Listed here are the maximum shift of a host atom and outward shift of the neighbours of 8 silicon vacancies, each value calculated with PBE in GPAW 26.7.0.

\begin{tabular}{lrrrr}
\hline
crystal & crystal structure & defect & max. shift of a host atom (Å) & mean outward shift of neighbours (Å) \\
\hline
SiGe & Cm & Si vacancy (site 2 of 6), cell of 35 atoms & 2.27 & -0.60 \\
Si7Sn5 & P3m1 & Si vacancy (site 2 of 7), cell of 35 atoms & 0.38 & -0.35 \\
Si3Ge13 & Cm & Si vacancy (site 3 of 3), cell of 31 atoms & 0.49 & -0.24 \\
Si2C & Imm2 & Si vacancy (next to 4 Si), cell of 29 atoms & 0.40 & -0.18 \\
WSi2 & P6\_222 & Si vacancy, cell of 26 atoms & 0.19 & -0.04 \\
RhSi & P2\_13 & Si vacancy, cell of 31 atoms & 0.12 & 0.05 \\
SiTe2 & – & Si vacancy, sheet, cell of 35 atoms & 0.12 & 0.12 \\
SiC & R3m & Si vacancy, −1\% biaxial strain in the (111) plane, cell of 53 atoms & 0.20 & 0.18 \\
\hline
\end{tabular}

Crystals with a larger outward shift of the neighbours mostly have a smaller maximum shift of a host atom. I note the Si vacancy in SiC and the Si vacancy in RhSi as one departure from the rule. The outward shift of the neighbours of the Si vacancy in SiC (0.18 Å) is larger than that of the Si vacancy in RhSi (0.05 Å), and still its maximum shift of a host atom, 0.20 Å, is larger than 0.12 Å.